Transverse speed of sound and mean nearest-neighbour distance in a set of crystals of space group Cm

The table below lists transverse speed of sound and mean nearest-neighbour distance for 16 crystals of space group Cm, calculated with MACE-MPA-0+D3(BJ) in MACE 0.3.16.

```
crystal        transverse speed of sound (km/s)  mean nearest-neighbour distance (Å)
YAl2InO6                                   3.58                                1.856
ScAlO3                                     4.53                                1.882
Mg2ScGa3O8                                 3.58                                1.953
Y2Al3GaN6                                  3.51                                1.958
Mg2ZrHfTi2O10                              3.65                                1.963
Mg3Zn2CdO6                                 2.79                                1.989
ZrTiPb2O6                                  2.08                                2.036
Zr3Hf3S2N6O                                2.88                                2.185
LaLuY2O6                                   2.59                                2.239
AlGa2InS6                                  2.83                                2.322
Ga5AsP4                                    3.08                                2.367
Ga6SbAs2P3                                 2.83                                2.396
Rb2KNaS6                                   1.81                                2.507
Ag2HgSiTe3Se                               1.24                                2.530
ZnCdHgTe3                                  1.49                                2.712
Hg7Te5SeS                                  1.23                                2.731
```

Broadly, a larger mean nearest-neighbour distance comes with a lower transverse speed of sound in this table, although the pattern is not strict. The tendency does not hold for Ga5AsP4 and Mg3Zn2CdO6. Although Ga5AsP4 has the larger mean nearest-neighbour distance, 2.367 Å compared with 1.989 Å, its transverse speed of sound of 3.08 km/s is higher than the 2.79 km/s of Mg3Zn2CdO6. The mean nearest-neighbour distance is largest for Hg7Te5SeS, with 2.731 Å, and smallest for YAl2InO6, with 1.856 Å.